Results for crystals that contain chlorine: minimum direct gap and effective hole mass

Below are calculated minimum direct gap and effective hole mass for 7 crystals that contain chlorine. The values come from GLLB-SC calculations run in GPAW. Structure relaxation was done separately, with PBE+D3(BJ), before these calculations.

| crystal | minimum direct gap (eV) | hole mass (mₑ) |
|---|---|---|
| Sc2Te2ICl (P3m1) | 2.462 | 0.65 |
| Sb2Te2ICl (P3m1) | 1.140 | 0.67 |
| AuCl (P4_2/ncm) | 3.079 | 0.79 |
| Mg2BrCl3 (P3m1) | 7.933 | 0.96 |
| CaMgCl4 (P2/m) | 8.782 | 1.48 |
| BeBrCl (Pbam) | 9.330 | 2.05 |
| CaClF (P3m1) | 8.833 | 2.80 |

Across the table, effective hole mass and minimum direct gap largely rise together. Sb2Te2ICl and Sc2Te2ICl do not follow this: Sb2Te2ICl has the larger effective hole mass (0.67 mₑ against 0.65 mₑ), but its minimum direct gap is smaller (1.140 eV against 2.462 eV). The effective hole mass ranges from 0.65 mₑ for Sc2Te2ICl to 2.80 mₑ for CaClF.